Calculated effective electron mass, density and band gap for a set of crystals of space group R3m

For 11 crystals of space group R3m, the effective electron mass, density and band gap given below were computed with VASP 6.6.1 at the HSE06 level.

| crystal | electron mass (mₑ) | density (g/cm³) | band gap (eV) |
|---|---|---|---|
| AlBN2 | 0.404 | 3.361 | 4.5 |
| ZnAlPSe | 0.349 | 3.884 | 2.9 |
| ZnS | 0.197 | 4.035 | 3.3 |
| Al3GaSb3P | 0.159 | 4.236 | 1.0 |
| AlCdSbSe | 0.126 | 4.862 | 1.2 |
| MgCdO2 | 0.282 | 4.976 | 2.2 |
| GaBN2 | 0.415 | 5.276 | 4.1 |
| BaScNbSnO6 | 0.874 | 5.867 | 3.1 |
| InBN2 | 0.240 | 6.112 | 2.1 |
| SnSiO3 | 0.319 | 6.454 | 1.8 |
| GePb3Te4 | 0.164 | 7.394 | 1.2 |

In general, the effective electron mass is larger where the band gap is larger, although the relation is not strict. One departure from the trend concerns ZnS and SnSiO3: the band gap of ZnS is larger (3.3 eV versus 1.8 eV), yet its effective electron mass (0.197 mₑ) is smaller than that of SnSiO3 (0.319 mₑ).